## The densities of states near the Fermi level of some crystals of space group P4mm

Below are 6 crystals of space group P4mm. Their densities of states near the Fermi level come from calculations with r2SCAN+rVV10 in VASP. The structures used here come from an earlier relaxation with PBE+D3(BJ). The column with the mean atomic mass needs no calculation. The formula is enough to find it.

```
crystal,DOS within 0.2 eV of the Fermi level (states/eV per atom),mean atomic mass (u)
Fe4Te3Se,0.56,85.6
GaCuO2,0.34,41.3
CuSbSe2,0.22,85.8
Zn2HgAsP,0.30,87.4
InCuO2,0.28,52.6
CuSn3O4,0.10,60.5
```

The density of states near the Fermi level does not tell us much about the mean atomic mass in this table. There is no clear pattern. Of all the crystals, Fe4Te3Se has the highest density of states near the Fermi level (0.56 states/eV per atom). CuSn3O4 has the lowest density of states near the Fermi level (0.10 states/eV per atom).